The table below lists the formation energy and refractive index of 11 crystals that contain lead. All values were calculated with r2SCAN in the unnamed code.

```
crystal                    formation energy (eV/atom)  long-wavelength refractive index
Ti2SnPbO6 (I4mm)                              -2.5120                             2.439
SiPbO3 (cubic perovskite)                     -1.9614                             2.332
ThPbI5Br (Cc)                                 -1.4023                             2.184
Pb2SO5 (C2/m)                                 -1.5342                             1.951
ThPbI2Br4 (Cc)                                -1.6154                             2.061
Pb4TeSO10 (Cm)                                -1.3190                             2.032
Pb2TeO5 (C2/m)                                -1.1302                             2.108
ThPbI6 (P-31c)                                -1.3340                             2.227
ThPbBr6 (P-31c)                               -1.7599                             1.988
Li2PbF6 (P321)                                -2.5967                             1.538
Th2Pb2IBr11 (P1)                              -1.7227                             2.006
```

Within this set of crystals, the refractive index and the formation energy showed no clear connection. The formation energy was highest for Pb2TeO5, at -1.1302 eV/atom, and lowest for Li2PbF6, at -2.5967 eV/atom.